### Young's modulus and bulk modulus of crystals that contain phosphorus

For 21 crystals that contain phosphorus, the table gives the Young's modulus and bulk modulus as PET-MAD-S 1.6 calculations in UPET 0.3.1 yield them.

| crystal | structure | Young's modulus (GPa) | bulk modulus (GPa) |
|---|---|---|---|
| TaNbP2 | P-6m2 | 279.8 | 170.0 |
| Nb8AsP7 | C2 | 247.0 | 168.2 |
| Ru2PS2Br | P2_1 | 246.3 | 146.2 |
| TiP | rock salt | 187.6 | 125.8 |
| Zr4Al2SbP | Pm | 167.1 | 115.1 |
| Ga4P3N | R3m | 137.8 | 94.4 |
| MgAgP | P4/nmm | 92.7 | 83.5 |
| InBAsP | P3m1 | 120.6 | 82.9 |
| Ga7AsP6 | Cm | 118.9 | 75.6 |
| AlGaTlP3 | Imm2 | 100.3 | 72.9 |
| AlGa5SbP5 | Cm | 109.7 | 72.3 |
| Al4SbAsP2 | Pmm2 | 97.7 | 67.1 |
| Al5SbAs3P | Cm | 96.5 | 65.2 |
| GaIn2As2P | Cm | 81.8 | 60.9 |
| GaIn4As3P2 | R3m | 75.2 | 60.7 |
| GaTlAsP | Pmm2 | 79.5 | 60.6 |
| Al8Bi4As3P | R3m | 75.2 | 54.3 |
| GaIn2Sb2P | P3m1 | 64.0 | 49.7 |
| Ba2Li2AsP | Pmm2 | 58.4 | 36.6 |
| Li8PH2N | I-4 | 45.2 | 33.9 |
| Cd2PI | P3m1 | 24.4 | 24.9 |

Of all entries, TaNbP2 shows the highest bulk modulus (170.0 GPa), while Cd2PI shows the lowest (24.9 GPa). Crystals with a higher Young's modulus tend to have a higher bulk modulus as well. One exception involves AlGa5SbP5 and MgAgP. Although AlGa5SbP5 has the higher Young's modulus, with 109.7 GPa against 92.7 GPa, its bulk modulus of 72.3 GPa is lower than that of MgAgP, 83.5 GPa.